What follows are the calculated band gaps of 8 crystals of space group Cm. The method was PBE, and the program was GPAW. A separate method, r2SCAN, was used to relax the structures first. No calculation was needed for the mean atomic mass. The chemical formula fixes it.

```
crystal	band gap (eV)	mean atomic mass (u)
In5Ag4Au3	0.0	133.04
Zn2Cd3HgTe6	0.4	119.51
In5Ag4Sn3	0.0	113.48
Ga3In2Sb4As	0.0	100.08
Zn2Cd3HgSe6	0.4	95.20
Zn2Cd3HgS6	0.9	71.75
ZrHf2TiO8	2.9	52.01
Y3AlN4	1.8	43.72
```

- There is a clear tendency here. The band gap is usually smaller when the mean atomic mass is higher.
- Compare Zn2Cd3HgTe6 with Ga3In2Sb4As. The mean atomic mass is 119.51 u for Zn2Cd3HgTe6 and 100.08 u for Ga3In2Sb4As. The band gap is 0.4 eV for Zn2Cd3HgTe6 and 0.0 eV for Ga3In2Sb4As. So Zn2Cd3HgTe6 has the higher mean atomic mass but the larger band gap.
- The 3 crystals that contain indium have a mean band gap of 0.0 eV. The others average 1.3 eV.